This section reports the band gaps of 8 crystals of space group P4mm that contain oxygen. The values were computed at the LDA level using GPAW with local orbitals. The crystal structures had been relaxed with rev-vdW-DF2 before these calculations. The mean atomic mass is determined by the formula and does not depend on the calculations.

| crystal | mean atomic mass (u) | band gap (eV) |
|---|---|---|
| SnPbO2 | 89.48 | 0.64 |
| ZnPbO2 | 76.14 | 1.54 |
| SnPbO3 | 74.78 | 0.71 |
| PbZrO3 | 69.28 | 2.09 |
| PbTiO3 | 60.61 | 1.60 |
| ZnSnO2 | 54.02 | 1.43 |
| MgCdGe2O4 | 43.25 | 0.54 |
| ZnGeO2 | 42.50 | 1.48 |

In this table, the mean atomic mass and the band gap show no clear relation. Down the group, the band gap does not change in one direction: ZnGeO2 1.48 eV, ZnSnO2 1.43 eV, ZnPbO2 1.54 eV.